Computed mean nearest-neighbour distance and density in crystals of space group R3m

Here we consider 9 crystals of space group R3m and report their mean nearest-neighbour distance and density, which were calculated at the PET-OMat-S level with UPET. Note that the mean atomic mass is determined by the composition, not by the calculations.

<table>
<tr><th>crystal</th><th>mean nearest-neighbour distance (Å)</th><th>mean atomic mass (u)</th><th>density (g/cm³)</th></tr>
<tr><td>AlCu2Ag</td><td>2.555</td><td>65.5</td><td>7.771</td></tr>
<tr><td>In2B3Sb4P</td><td>2.336</td><td>78.0</td><td>5.733</td></tr>
<tr><td>AlCoPt2</td><td>2.548</td><td>119.0</td><td>13.961</td></tr>
<tr><td>VSiC2</td><td>1.913</td><td>25.8</td><td>3.863</td></tr>
<tr><td>GaIn4As4P</td><td>2.586</td><td>86.0</td><td>5.129</td></tr>
<tr><td>Ga4As3P</td><td>2.448</td><td>66.8</td><td>4.814</td></tr>
<tr><td>Al4CdAs4S</td><td>2.456</td><td>55.2</td><td>3.826</td></tr>
<tr><td>B5Sb2P3</td><td>2.015</td><td>39.0</td><td>4.523</td></tr>
<tr><td>Ga5Sb2As3</td><td>2.538</td><td>81.7</td><td>5.163</td></tr>
</table>

At one end of the range stands GaIn4As4P, with a mean nearest-neighbour distance of 2.586 Å, and at the other VSiC2, with 1.913 Å. A larger mean nearest-neighbour distance generally goes along with a higher mean atomic mass in this set. An example of an exception is provided by AlCu2Ag and In2B3Sb4P. The mean nearest-neighbour distance is larger for AlCu2Ag (2.555 Å) than for In2B3Sb4P (2.336 Å), but the mean atomic mass is lower for AlCu2Ag, at 65.5 u against 78.0 u. With mean nearest-neighbour distances of 2.548 Å and 2.538 Å, AlCoPt2 and Ga5Sb2As3 are almost alike in this respect, but their mean atomic masses, 119.0 u and 81.7 u, are clearly apart.